All 8 crystals of space group R3m in the table were run with PET-OMat-S+D3(BJ) in UPET 0.3.1, and the columns give volume per atom, elastic constant C44 and elastic constant C12.

```
crystal     volume per atom (Å³)  C44 (GPa)  C12 (GPa)
HgCdTe2                    34.97       10.2       31.5
Cd2PI                      31.20        2.0       36.3
Cd5TeSe2S2                 28.38       10.6       41.7
SiGeSn2                    28.03       28.6       30.6
BiSbSe3                    27.37       22.0       25.0
InBSbP                     21.58       33.7       36.5
MoTeS                      20.34       14.2       46.3
Y2ScAlN4                   12.02      122.2      125.9
```

In general, a higher elastic constant C44 goes with a smaller volume per atom in this table. An exception shows up with SiGeSn2, whose elastic constant C44 of 28.6 GPa is higher than that of MoTeS (14.2 GPa). Its volume per atom, 28.03 Å³, is nonetheless larger than the 20.34 Å³ of MoTeS.